# Crystals that contain nitrogen: maximum zone-centre phonon frequency without LO shift and formation energy

The table lists maximum zone-centre phonon frequency without LO shift and formation energy for 8 crystals that contain nitrogen. All values were calculated with MACE-MPA-0 in MACE 0.3.16.

```
crystal,"max. phonon at Γ, no LO shift (cm⁻¹)",formation energy (eV/atom)
ZrTiNbN3 (Imm2),484.2,-1.47
HfTa3Nb2N6 (P3m1),480.5,-1.09
ScTi4AlN2 (P-6m2),507.6,-1.05
Hf2Mo2CN (Cmmm),601.6,-0.70
MoN (WC type),519.8,-0.39
AlPN2 (R3m),616.0,-0.28
RuMoCN (P-6m2),519.1,0.21
NaZnN (half-Heusler),368.4,0.25
```

The formation energy varies without clear relation to the maximum zone-centre phonon frequency without LO shift. The maximum zone-centre phonon frequency without LO shift is highest for AlPN2 (616.0 cm⁻¹) and lowest for NaZnN (368.4 cm⁻¹).